## Calculated values of lattice parameter a and formation energy for crystals of space group P-3m1 that contain phosphorus

For 12 crystals of space group P-3m1 that contain phosphorus, the lattice parameter a and formation energy were calculated with r2SCAN, using the unnamed code. The results are collected in the following table.

```
crystal,a (Å),formation energy (eV/atom)
Ta2NbP3,3.575,-0.563
Mg3P2,4.142,-0.785
Zr2PC,3.444,-1.096
CrMoP2,3.165,-0.520
Hf2PC,3.391,-1.039
ScBP2,3.294,-0.484
Ti3PO2,3.169,-1.955
InBP2,3.173,0.312
MgZn2P2,3.921,-0.483
GaBP2,3.224,0.268
SrCaCu2P2,4.058,-0.978
Ti3Mo3P4C2,3.168,-0.693
```

Among the crystals of the table, Mg3P2 had the largest lattice parameter a, at 4.142 Å, and CrMoP2 the smallest, at 3.165 Å. The values of the lattice parameter a were scattered without a clear pattern when set against the formation energy. Averaged over the 3 crystals that contain boron, the lattice parameter a came to 3.230 Å, against 3.559 Å for the remaining crystals.